The formation energy, maximum zone-centre phonon frequency without LO shift and minimum optical phonon frequency in this table came from MACE-MPA-0 calculations run in MACE 0.3.16, one for each of the 10 crystals that contain gold.

| crystal | structure | formation energy (eV/atom) | max. phonon at Γ, no LO shift (cm⁻¹) | min. optical phonon at Γ (cm⁻¹) |
|---|---|---|---|---|
| TlAuP2 | R3m | 0.2485 | 224 | 24.9 |
| In3Au5Se4 | C2/m | -0.0643 | 228 | -53.0 |
| Ni2AuSn | Heusler | -0.1130 | 162 | 115.6 |
| InAu2Sn2Pb | R3m | -0.1480 | 113 | 32.3 |
| AuPdPtSn | F-43m | -0.2249 | 136 | 86.7 |
| AlAu2 | I4/mmm | -0.3116 | 173 | 84.4 |
| YCdAu2 | Heusler | -0.6766 | 124 | 58.7 |
| LiAuIr2O6 | R3 | -0.7526 | 534 | 66.2 |
| Sr2Au2AsP | P-6m2 | -0.9208 | 176 | 53.3 |
| Ba2Au3Bi3O8 | R32 | -1.1350 | 399 | -210.3 |

Of all the crystals, TlAuP2 had the highest formation energy, 0.2485 eV/atom, and Ba2Au3Bi3O8 had the lowest formation energy, -1.1350 eV/atom. Between maximum zone-centre phonon frequency without LO shift and formation energy we found no clear relation in this table. AlAu2 had a maximum zone-centre phonon frequency without LO shift of 173 cm⁻¹ and Sr2Au2AsP one of 176 cm⁻¹, nearly equal, yet the formation energy of AlAu2 was -0.3116 eV/atom and that of Sr2Au2AsP was -0.9208 eV/atom.

In the table we put up, a negative frequency stood for an imaginary one, and that meant the structure was not stable in this form.